## Computed values of minimum direct gap, bulk modulus and longitudinal speed of sound for crystals of space group R-3

The following table holds calculated minimum direct gap, bulk modulus and longitudinal speed of sound for 8 crystals of space group R-3. The calculations used PBEsol and were run in VASP.

```
crystal    minimum direct gap (eV)  bulk modulus (GPa)  longitudinal speed of sound (km/s)
MgSiSe3                        1.0                  67                               4.900
TeSeO6                         1.1                 113                               6.680
MgSiS3                         1.8                  85                               7.202
Li2MoGeO6                      2.6                 162                               7.927
Li2TaAsO6                      3.2                 172                               7.197
Zr3SnO8                        3.6                 234                               7.575
Li8GeO6                        4.2                 107                               7.986
MgSiO3                         6.1                 202                               9.901
```

The highest longitudinal speed of sound in the table belongs to MgSiO3, the lowest longitudinal speed of sound to MgSiSe3. On the whole, a higher longitudinal speed of sound goes with a larger minimum direct gap. MgSiS3 and Li2TaAsO6 go against this tendency: MgSiS3 has the higher longitudinal speed of sound of the two (7.202 km/s against 7.197 km/s), yet its minimum direct gap, 1.8 eV, is smaller than that of Li2TaAsO6, 3.2 eV.